Calculated distance to the site's neighbours, density of states near the Fermi level and change in volume per atom of point defects in crystals that contain indium

The table covers 11 point defects in crystals that contain indium. Each row gives the distance to the site's neighbours, density of states near the Fermi level and change in volume per atom as calculated with HSE06 in the unnamed code.

```
crystal   crystal structure                      defect  mean distance to neighbours (Å)  DOS within 0.4 eV of the Fermi level (states/eV per atom)  change in volume (%)
InP               rock salt   N-doped, cell of 32 atoms                             2.62                                                       0.24                  0.60
InSb                   Cmcm                    16.7% Ga                             3.18                                                       0.30                 -2.12
La4InTe3             I4/mmm  Ga-doped, cell of 32 atoms                             3.15                                                       0.33                 -0.72
Zr2InN             P6_3/mmc                       25% P                             2.49                                                       0.35                  5.29
Zr3InN2            P6_3/mmc   S-doped, cell of 36 atoms                             2.47                                                       0.35                  2.17
In2Pt          antifluorite  Mg-doped, cell of 24 atoms                             2.78                                                       0.35                 -0.37
Ca2In8Ag             P4/mmm  Zn-doped, cell of 44 atoms                             3.26                                                       0.37                 -0.94
InRh              CsCl type                    6.25% Ni                             2.74                                                       0.40                 -0.35
InAs              rock salt  Si-doped, cell of 32 atoms                             2.85                                                       0.48                  0.02
La2GaIn              P4/mmm  Cu-doped, cell of 32 atoms                             3.25                                                       0.49                 -0.07
Zr6In2Co              P-62m                    16.7% Mg                             3.16                                                       0.80                  0.24
```

The extremes of the change in volume per atom are Zr2InN with 25% P at 5.29 % and InSb with 16.7% Ga at -2.12 %. The change in volume per atom and the distance to the site's neighbours tend to move in opposite directions in this table. Cu-doped La2GaIn has a larger change in volume per atom than Ga-doped La4InTe3 (-0.07 % vs. -0.72 %), yet the distance to the site's neighbours of Cu-doped La2GaIn is larger: 3.25 Å vs. 3.15 Å. A further exception is Zr6In2Co with 16.7% Mg compared with Mg-doped In2Pt. Its change in volume per atom is larger (0.24 % vs. -0.37 %), while its distance to the site's neighbours is larger (3.16 Å vs. 2.78 Å). Of these crystals, 3 contain zirconium. Their mean change in volume per atom is 2.57 %, while the others have a mean of -0.49 %.